A look at defect formation energy and density of states near the Fermi level in point defects in crystals that contain niobium

Using GPAW 26.7.0 and r2SCAN, we calculated the defect formation energy and density of states near the Fermi level for 15 point defects in crystals that contain niobium, and the table shows the results.

```
crystal    crystal structure                                                     defect  defect formation energy (eV)  DOS within 0.4 eV of the Fermi level (states/eV per atom)
Nb3Ga                  Pm-3n                        Ga-on-Nb antisite, cell of 32 atoms                           0.6                                                       0.96
TiTaNb2N4               P3m1        N vacancy (next to 3 Nb and 3 Ta), cell of 31 atoms                           4.6                                                       0.34
Ti4Nb3Al9             P4/mmm                 Nb vacancy (site 2 of 2), cell of 31 atoms                           1.9                                                       0.61
NbVC2                   R-3m                               Nb vacancy, cell of 27 atoms                           4.2                                                       0.37
NbO                    Pm-3m                               Nb vacancy, cell of 23 atoms                          -2.6                                                       0.33
TiNbMoSi6                 P2                               Mo vacancy, cell of 35 atoms                           3.8                                                       0.30
TaNbN2                    Cm                 Ta vacancy (site 1 of 2), cell of 23 atoms                           3.5                                                       0.19
Ti2NbCN2                P3m1                                C vacancy, cell of 23 atoms                           1.3                                                       0.42
TiTaNbC3                I4mm  C vacancy (next to 1 Nb, 4 Ta and 1 Ti), cell of 29 atoms                           0.7                                                       0.30
Nb2AlC              P6_3/mmc                                C vacancy, cell of 31 atoms                           2.7                                                       0.39
NbWSi4                  Cmmm                         Nb-on-W antisite, cell of 36 atoms                          -0.3                                                       0.25
NbAlWC                 P-6m2                                W vacancy, cell of 31 atoms                           1.1                                                       0.35
TaNbC2                   P-6                 Ta vacancy (site 2 of 3), cell of 35 atoms                           6.6                                                       0.30
Nb3Al                  Pm-3n                        Nb-on-Al antisite, cell of 32 atoms                           0.7                                                       1.07
Nb3Pb                  Pm-3n                           H interstitial, cell of 33 atoms                          -0.2                                                       1.01
```

The Ta vacancy in TaNbC2 has the highest defect formation energy in the table, at 6.6 eV, and the Nb vacancy in NbO the lowest, at -2.6 eV. Whatever the defect formation energy, the density of states near the Fermi level seems to go its own way in this table.

All defects are taken as neutral. Their energies assume that atoms are exchanged with the pure elements.